**Substitution energy, change in volume per atom and distance to the site's neighbours of point defects in crystals that contain sulfur**

The table lists the substitution energy, change in volume per atom and distance to the site's neighbours of 7 point defects in crystals that contain sulfur. The values were calculated with r2SCAN+D3(BJ) in the unnamed code.

```
crystal     crystal structure                      defect  substitution energy (eV)  change in volume (%)  mean distance to neighbours (Å)
TiS2                CdI2 type  Sb-doped, cell of 27 atoms                      2.50                 0.298                            2.839
SnSeS                    P3m1  Cl-doped, cell of 36 atoms                     -0.26                 0.705                            2.774
WS2                  P6_3/mmc  Ba-doped, cell of 24 atoms                      6.64                 7.687                            2.728
Hf2SeS3                  P3m1  Cl-doped, cell of 24 atoms                      0.12                -0.378                            2.656
Hf3Te4S2                 P3m1  As-doped, cell of 36 atoms                      0.76                -0.841                            2.610
MoS2                 P6_3/mmc  Pd-doped, cell of 54 atoms                      5.14                 0.751                            2.453
Mg3ZnHg2S6               P3m1  Li-doped, cell of 36 atoms                     -1.13                -1.781                            2.383
```

Crystals with a larger change in volume per atom mostly have a higher substitution energy as well. The tendency does not hold for Cl-doped SnSeS and As-doped Hf3Te4S2. The change in volume per atom of Cl-doped SnSeS is larger: 0.705 % against -0.841 %. But its substitution energy is lower: -0.26 eV against 0.76 eV. The change in volume per atom ranges from -1.781 % for Li-doped Mg3ZnHg2S6 to 7.687 % for Ba-doped WS2.